**Overview of the densities of states near the Fermi level of crystals of three elements**

I computed the densities of states near the Fermi level of 7 crystals of three elements at the PW91+SOC level with FLEUR, and the table below summarizes the values. Before these calculations, I relaxed all structures with PBEsol. The mean atomic mass in the table is not a result of the calculations but follows directly from the chemical formula.

| crystal | structure | mean atomic mass (u) | DOS within 0.2 eV of the Fermi level (states/eV per atom) |
|---|---|---|---|
| Ti2CS | P6_3/mmc | 34.95 | 0.25 |
| TiNbN2 | P4/mmm | 42.20 | 0.47 |
| TiMoN2 | P4/mmm | 42.96 | 0.58 |
| Ti2InC | P6_3/mmc | 55.64 | 0.31 |
| HfTiN2 | P4/mmm | 63.59 | 0.40 |
| CuAg2Sn | Pmm2 | 99.50 | 0.27 |
| CuAu2Sn | Pmm2 | 144.05 | 0.29 |

The density of states near the Fermi level ranges from 0.25 states/eV per atom for Ti2CS to 0.58 states/eV per atom for TiMoN2. The densities of states near the Fermi level show no clear dependence on the mean atomic masses in this table. Of the crystals in the table, 3 contain nitrogen. Their mean density of states near the Fermi level is 0.48 states/eV per atom, while that of the others is 0.28 states/eV per atom.